**Calculated work function, mean nearest-neighbour distance and surface energy for films that contain indium**

The values of work function, mean nearest-neighbour distance and surface energy below were calculated, not measured. They cover 14 films that contain indium and were obtained with r2SCAN in the unnamed plane-wave code.

<table>
<tr><th>crystal</th><th>crystal structure</th><th>film</th><th>work function (eV)</th><th>mean nearest-neighbour distance (Å)</th><th>surface energy (J/m²)</th></tr>
<tr><td>Sc4InN5(100)</td><td>C2/m</td><td>4.6 Å</td><td>3.727</td><td>2.0031</td><td>3.50</td></tr>
<tr><td>Sc3GaIn2N6(010)</td><td>C2/m</td><td>4.8 Å</td><td>3.931</td><td>2.1341</td><td>2.36</td></tr>
<tr><td>ScIn3C3(11-20)</td><td>P-6m2</td><td>9.5 Å</td><td>3.545</td><td>2.1594</td><td>0.29</td></tr>
<tr><td>AlInBAs3(100)</td><td>Imm2</td><td>9.6 Å</td><td>4.646</td><td>2.3073</td><td>0.60</td></tr>
<tr><td>Ca2InN(001)</td><td>Cmcm</td><td>5.0 Å</td><td>2.937</td><td>2.4534</td><td>0.64</td></tr>
<tr><td>In2AgAsSe2(100)</td><td>I-4m2</td><td>6.4 Å</td><td>4.692</td><td>2.5991</td><td>0.51</td></tr>
<tr><td>Nb8In(100)</td><td>I4/mmm</td><td>4.9 Å</td><td>3.559</td><td>2.6944</td><td>2.66</td></tr>
<tr><td>LaInCu2(110)</td><td>Heusler</td><td>9.6 Å</td><td>2.953</td><td>2.7696</td><td>1.00</td></tr>
<tr><td>InPt3(111)</td><td>Cu3Au type</td><td>11.5 Å</td><td>4.888</td><td>2.7957</td><td>1.44</td></tr>
<tr><td>Ti2In5(100)</td><td>P4/mbm</td><td>9.9 Å</td><td>3.881</td><td>2.9015</td><td>1.19</td></tr>
<tr><td>InSn(110)</td><td>P4/mmm</td><td>7.0 Å</td><td>4.098</td><td>3.1108</td><td>0.41</td></tr>
<tr><td>Y4InAgHg2(11-20)</td><td>R-3m</td><td>12.9 Å</td><td>3.662</td><td>3.1206</td><td>1.00</td></tr>
<tr><td>La2GaIn(110)</td><td>P4/mmm</td><td>8.0 Å</td><td>3.378</td><td>3.2480</td><td>0.89</td></tr>
<tr><td>La3In(111)</td><td>Cu3Au type</td><td>8.8 Å</td><td>3.093</td><td>3.4090</td><td>0.80</td></tr>
</table>

For the surface energy, ScIn3C3(11-20) marks the low end of the table and Sc4InN5(100) the high end. Knowing the surface energy of a crystal here says little about its mean nearest-neighbour distance. The mean surface energy is 2.17 J/m² among the 3 crystals that contain nitrogen. It is 0.98 J/m² among the others.